**Effective hole mass and lattice parameter c of crystals of space group Cmc2_1 that contain sulfur from calculation**

For 6 crystals of space group Cmc2_1 that contain sulfur, the table reports effective hole mass and lattice parameter c. All entries come from r2SCAN calculations run in GPAW 26.7.0.

| crystal | hole mass (mₑ) | c (Å) |
|---|---|---|
| Li2GeS3 | 0.7 | 6.15 |
| Na6ZnSe2S2 | 0.7 | 7.03 |
| Ag2GeS3 | 1.0 | 6.45 |
| Li2S3 | 1.3 | 7.26 |
| Na2GeS3 | 1.3 | 5.87 |
| Na2S3 | 1.7 | 6.80 |

In this set, knowing the lattice parameter c of a crystal says little about its effective hole mass. At 7.26 Å, the lattice parameter c of Li2S3 is the largest listed. Na2GeS3 sits at the other end with 5.87 Å. Crystals that contain germanium, 3 in all, reach a mean lattice parameter c of 6.16 Å. The remaining ones come to 7.03 Å.